Crystals that contain indium, band gaps from calculation

The band gaps of 10 crystals that contain indium were calculated with HSE06@PBE in GPAW 26.7.0 and are tabulated below. Before these calculations, the structures were relaxed with PBE. Mean atomic mass is fixed by the formula and needs no calculation.

\begin{tabular}{lrrr}
\hline
crystal & structure & band gap (eV) & mean atomic mass (u) \\
\hline
InTlSe2 & I4/mcm & 1.21 & 119.3 \\
Zn2Ga3InO8 & Cm & 2.87 & 41.6 \\
AlIn5AsP5 & P1 & 1.34 & 69.2 \\
YAl4Ga2InO12 & R3 & 4.43 & 32.2 \\
Cs4In3TlI8 & P-3m1 & 3.06 & 131.0 \\
AlGaIn2N4 & P222\_1 & 1.83 & 47.8 \\
Al3InN4 & Pm & 3.18 & 31.5 \\
Al3InO6 & R32 & 5.17 & 29.2 \\
ZnIn2SiO6 & R-3 & 3.16 & 41.9 \\
InSe & Pnnm & 1.43 & 96.9 \\
\hline
\end{tabular}

The largest band gap, 5.17 eV, belongs to Al3InO6, the smallest, 1.21 eV, to InTlSe2. A higher mean atomic mass tends to go with a smaller band gap. Although the mean atomic mass of Cs4In3TlI8 is higher than that of AlIn5AsP5 (131.0 u against 69.2 u), its band gap is larger (3.06 eV against 1.34 eV). The 4 crystals that contain oxygen have a mean band gap of 3.91 eV, the others one of 2.01 eV.